Mean nearest-neighbour distance, Fermi velocity and density of states near the Fermi level, calculated for crystals of two elements

Calculated with PBEsol in GPAW, the mean nearest-neighbour distance, Fermi velocity and density of states near the Fermi level of 17 crystals of two elements are listed here.

```json
[
  {"crystal": "YSe", "structure": "wurtzite", "mean nearest-neighbour distance (Å)": 2.726, "mean Fermi velocity (×10⁵ m/s)": 1.65, "DOS within 0.2 eV of the Fermi level (states/eV per atom)": 1.720},
  {"crystal": "CrFe3", "structure": "P-6m2", "mean nearest-neighbour distance (Å)": 2.405, "mean Fermi velocity (×10⁵ m/s)": 2.68, "DOS within 0.2 eV of the Fermi level (states/eV per atom)": 1.336},
  {"crystal": "TiB", "structure": "Cmcm", "mean nearest-neighbour distance (Å)": 2.074, "mean Fermi velocity (×10⁵ m/s)": 3.74, "DOS within 0.2 eV of the Fermi level (states/eV per atom)": 0.532},
  {"crystal": "HgTe", "structure": "I-4m2", "mean nearest-neighbour distance (Å)": 2.819, "mean Fermi velocity (×10⁵ m/s)": 11.25, "DOS within 0.2 eV of the Fermi level (states/eV per atom)": 0.386},
  {"crystal": "VAg3", "structure": "Cu3Au type", "mean nearest-neighbour distance (Å)": 2.860, "mean Fermi velocity (×10⁵ m/s)": 3.56, "DOS within 0.2 eV of the Fermi level (states/eV per atom)": 0.707},
  {"crystal": "TiNb", "structure": "R-3m", "mean nearest-neighbour distance (Å)": 2.794, "mean Fermi velocity (×10⁵ m/s)": 4.06, "DOS within 0.2 eV of the Fermi level (states/eV per atom)": 1.583},
  {"crystal": "AuSb2", "structure": "fluorite", "mean nearest-neighbour distance (Å)": 2.932, "mean Fermi velocity (×10⁵ m/s)": 11.19, "DOS within 0.2 eV of the Fermi level (states/eV per atom)": 0.329},
  {"crystal": "TiSi2", "structure": "I4/mmm", "mean nearest-neighbour distance (Å)": 2.615, "mean Fermi velocity (×10⁵ m/s)": 4.35, "DOS within 0.2 eV of the Fermi level (states/eV per atom)": 0.766},
  {"crystal": "Ag2Bi", "structure": "R-3m", "mean nearest-neighbour distance (Å)": 2.878, "mean Fermi velocity (×10⁵ m/s)": 10.74, "DOS within 0.2 eV of the Fermi level (states/eV per atom)": 0.311},
  {"crystal": "ZnAg3", "structure": "Cu3Au type", "mean nearest-neighbour distance (Å)": 2.828, "mean Fermi velocity (×10⁵ m/s)": 12.21, "DOS within 0.2 eV of the Fermi level (states/eV per atom)": 0.271},
  {"crystal": "PtGe", "structure": "P-6m2", "mean nearest-neighbour distance (Å)": 2.411, "mean Fermi velocity (×10⁵ m/s)": 5.09, "DOS within 0.2 eV of the Fermi level (states/eV per atom)": 0.198},
  {"crystal": "SrLa", "structure": "WC type", "mean nearest-neighbour distance (Å)": 3.853, "mean Fermi velocity (×10⁵ m/s)": 2.30, "DOS within 0.2 eV of the Fermi level (states/eV per atom)": 1.698},
  {"crystal": "AlW", "structure": "Imma", "mean nearest-neighbour distance (Å)": 2.658, "mean Fermi velocity (×10⁵ m/s)": 5.28, "DOS within 0.2 eV of the Fermi level (states/eV per atom)": 0.563},
  {"crystal": "NbAs2", "structure": "I4/mmm", "mean nearest-neighbour distance (Å)": 2.751, "mean Fermi velocity (×10⁵ m/s)": 8.11, "DOS within 0.2 eV of the Fermi level (states/eV per atom)": 0.465},
  {"crystal": "InP", "structure": "NiAs type", "mean nearest-neighbour distance (Å)": 2.742, "mean Fermi velocity (×10⁵ m/s)": 6.83, "DOS within 0.2 eV of the Fermi level (states/eV per atom)": 0.361},
  {"crystal": "CuRu", "structure": "WC type", "mean nearest-neighbour distance (Å)": 2.608, "mean Fermi velocity (×10⁵ m/s)": 3.69, "DOS within 0.2 eV of the Fermi level (states/eV per atom)": 1.240},
  {"crystal": "AgMo", "structure": "P4/mmm", "mean nearest-neighbour distance (Å)": 2.642, "mean Fermi velocity (×10⁵ m/s)": 5.89, "DOS within 0.2 eV of the Fermi level (states/eV per atom)": 0.685}
]
```

Fermi velocity and density of states near the Fermi level tend to move in opposite directions in this table. The tendency fails for HgTe and PtGe: Fermi velocity 11.25 ×10⁵ m/s against 5.09 ×10⁵ m/s, density of states near the Fermi level 0.386 states/eV per atom against 0.198 states/eV per atom. The crystal with the higher Fermi velocity, HgTe, has the higher density of states near the Fermi level. Of all entries, ZnAg3 has the highest Fermi velocity (12.21 ×10⁵ m/s) and YSe the lowest (1.65 ×10⁵ m/s). For TiB and CuRu the Fermi velocities are nearly equal, 3.74 ×10⁵ m/s and 3.69 ×10⁵ m/s, while the densities of states near the Fermi level differ clearly, 0.532 states/eV per atom and 1.240 states/eV per atom.